### Computed substitution energy, gap between filled and empty levels and maximum atomic spin moment for manganese-doped crystals

We calculated the substitution energy, gap between filled and empty levels and maximum atomic spin moment of 6 manganese-doped crystals using PBEsol as implemented in Quantum ESPRESSO. The table below collects the values.

| crystal | crystal structure | defect | substitution energy (eV) | gap between filled and empty levels (eV) | max. spin moment of an atom (μB) |
|---|---|---|---|---|---|
| CdTe | zinc blende | Mn-doped, cell of 32 atoms | 0.9 | 0.57 | 4.16 |
| MgZn4CdO6 | Cm | Mn-doped, cell of 24 atoms | 0.4 | 0.00 | 3.80 |
| LiSiNO | Pca2_1 | Mn-doped, cell of 32 atoms | 4.3 | 0.88 | 3.35 |
| Cu2O | Pn-3m | Mn-doped, cell of 24 atoms | 0.1 | 0.00 | 3.20 |
| Ga3AlN4 | Pm | Mn-doped, cell of 32 atoms | 3.7 | 0.10 | 3.01 |
| RuAs2 | Pnnm | Mn-doped, cell of 24 atoms | 0.6 | 0.00 | 1.18 |

Crystals with a larger gap between filled and empty levels mostly had a higher substitution energy as well. A counterexample came from Mn-doped CdTe and Mn-doped Ga3AlN4: with 0.57 eV the gap between filled and empty levels of Mn-doped CdTe was larger than the 0.10 eV of Mn-doped Ga3AlN4, but its substitution energy of 0.9 eV was lower than 3.7 eV.